Computed Debye temperature, mean nearest-neighbour distance and elastic constant C44 for a set of crystals of three elements

For 12 crystals of three elements, the Debye temperature, mean nearest-neighbour distance and elastic constant C44 were calculated with rSCAN using VASP, and the results are collected in the following table. The mean atomic mass given in the table is not a calculated result but follows directly from the chemical formula.

| crystal | elastic Debye temperature (K) | mean atomic mass (u) | mean nearest-neighbour distance (Å) | C44 (GPa) |
|---|---|---|---|---|
| Ge4Se3S (Pm-3m) | 360.94 | 69.94 | 2.784 | 35.4 |
| HfPtGe (half-Heusler) | 287.12 | 148.73 | 2.654 | 86.6 |
| HfPtSi (half-Heusler) | 313.14 | 133.89 | 2.625 | 90.4 |
| TiPtGe (half-Heusler) | 352.13 | 105.19 | 2.576 | 112.1 |
| Al4SbAs3 (P-43m) | 372.75 | 56.81 | 2.499 | 52.9 |
| MgBe2As2 (P-3m1) | 473.04 | 38.43 | 2.387 | 33.8 |
| YScN2 (P4/mmm) | 742.05 | 40.47 | 2.353 | 151.1 |
| MgBe2P2 (P-3m1) | 701.95 | 20.86 | 2.295 | 45.5 |
| Ti3AuC (Pm-3m) | 525.10 | 70.52 | 2.253 | 104.2 |
| HfPbO3 (cubic perovskite) | 423.02 | 86.74 | 2.228 | 79.9 |
| HfNF (half-Heusler) | 452.76 | 70.50 | 2.214 | 56.5 |
| HfSiC2 (P3m1) | 438.51 | 57.65 | 1.943 | 51.4 |

Of the crystals listed, YScN2 has the highest Debye temperature (742.05 K), while the lowest Debye temperature belongs to HfPtGe (287.12 K). In these crystals, a higher Debye temperature generally goes along with a lower mean atomic mass. A counterexample is provided by Ti3AuC, whose Debye temperature of 525.10 K is higher than the 372.75 K of Al4SbAs3, while its mean atomic mass of 70.52 u is higher than that of Al4SbAs3, which is 56.81 u.